This entry collects the defect formation energy and gap between filled and empty levels of 8 point defects in crystals that contain oxygen. All values come from LDA calculations run in SIESTA 5.4.2.

| crystal | crystal structure | defect | defect formation energy (eV) | gap between filled and empty levels (eV) |
|---|---|---|---|---|
| TaAlSi2O8 | I-4m2 | Al-on-Si antisite (site 2 of 2), cell of 24 atoms | 2.62 | 0.000 |
| SiO2 | P4_32_12 | Si interstitial, cell of 25 atoms | 3.79 | 1.700 |
| Be5CdO6 | Cm | O vacancy (site 5 of 6), cell of 35 atoms | 6.48 | 2.746 |
| NaIO4 | I4_1/a | Na vacancy, cell of 23 atoms | 6.31 | 0.000 |
| GaInO3 | R3c | In vacancy, cell of 39 atoms | 9.34 | 0.000 |
| MgZn2CdO4 | P3m1 | Zn-on-Cd antisite, cell of 32 atoms | -1.24 | 0.790 |
| NaInW2O8 | P2 | O vacancy (site 3 of 4), cell of 23 atoms | 4.44 | 1.484 |
| Si3GeO8 | C2 | Ge-on-Si antisite (site 1 of 2), cell of 24 atoms | 3.90 | 4.431 |

The defect formation energy and the gap between filled and empty levels show no clear relation in this table.

All defects are treated as neutral, with energies given for atoms exchanged with the pure elements.